### Crystals of three elements: Poisson's ratio and bulk modulus

The following table gathers the Poisson's ratio and bulk modulus of 12 crystals of three elements. All values come from calculations with PET-MAD-S 1.6+D3(BJ), carried out in UPET.

```
crystal           Poisson's ratio  bulk modulus (GPa)
B2PN (P-4m2)                 0.16               238.8
Hg2TeSe (R3m)                0.38                43.6
AlGaSe3 (Cm)                 0.30                59.2
Zn2Cd3Te5 (R3m)              0.33                43.0
In4SbP3 (Amm2)               0.31                59.8
HfSiC2 (P3m1)                0.32               174.4
NbInF8 (Amm2)                0.22                46.3
PdPtTe4 (P2_1/c)             0.42                76.9
ZrTiCl8 (P2)                 0.25                13.4
InSbSe3 (R3m)                0.34                39.5
Na8Se3S (Pm-3m)              0.24                26.8
ScBiTe3 (R3m)                0.24                35.5
```

Setting the bulk modulus beside the Poisson's ratio, we see no recognizable trend in the values of this table. Among the crystals, 4 contain tellurium. Their Poisson's ratio averages 0.34, and that of the others averages 0.27.